For this screening we calculated the formation energies of 10 crystals that contain tungsten using RPA@r2SCAN as implemented in VASP, and the results are collected in the table. Before these calculations, all structures had been relaxed with r2SCAN. The column with the mean atomic mass needs no calculation, since it follows from the chemical formula.

\begin{tabular}{lrrr}
\hline
crystal & structure & formation energy (eV/atom) & mean atomic mass (u) \\
\hline
TiTaAlW & P4mm & -0.2108 & 110 \\
VW & CsCl type & -0.0335 & 117 \\
W3PN2 & P-62c & 0.0893 & 102 \\
TiW & Fd-3m & 0.0169 & 116 \\
TaWCN & Pmm2 & -0.7057 & 98 \\
ZnWN2 & P6\_3/mmc & -0.3691 & 69 \\
WSiO4 & I4\_1md & -2.2497 & 46 \\
WMoN2 & P-6m2 & -0.2190 & 77 \\
Ta2RuW & Heusler & -0.3018 & 162 \\
Au4W & I4/m & 0.4173 & 194 \\
\hline
\end{tabular}

At the top of the range, the formation energy of Au4W is highest, at 0.4173 eV/atom. At the bottom sits WSiO4, with -2.2497 eV/atom. Crystals with a higher formation energy mostly have a higher mean atomic mass as well, though the trend is not strict. Compare W3PN2 with Ta2RuW: the formation energy is higher for W3PN2 (0.0893 eV/atom against -0.3018 eV/atom), while the mean atomic mass is lower (102 u against 162 u).